# Results for mean nearest-neighbour distance and density of crystals that contain aluminium

Below, 10 crystals that contain aluminium are listed together with their mean nearest-neighbour distance and density, which were obtained from PET-OMAD-S calculations in UPET 0.3.1.

| crystal | mean nearest-neighbour distance (Å) | density (g/cm³) |
|---|---|---|
| GaAl3N4 (P-43m) | 1.9027 | 4.01 |
| TaAlO4 (I4_1md) | 1.9071 | 7.30 |
| ScAlO3 (Pnma) | 1.9250 | 4.30 |
| NbAlN2 (P3m1) | 1.9311 | 5.25 |
| TaAlO4 (Cmmm) | 1.9402 | 7.29 |
| LaYAl2O6 (I-42m) | 2.0025 | 5.95 |
| LaAlO3 (R-3c) | 2.0304 | 6.47 |
| AlGaCu2S4 (I-4) | 2.2726 | 4.03 |
| AlGa7As6P2 (R3) | 2.3929 | 5.26 |
| Al2In3As3P2 (Cm) | 2.4843 | 4.57 |

The density ranges from 4.01 g/cm³ for GaAl3N4 to 7.30 g/cm³ for TaAlO4 (I4_1md). In this set, the density and the mean nearest-neighbour distance appear to be unrelated.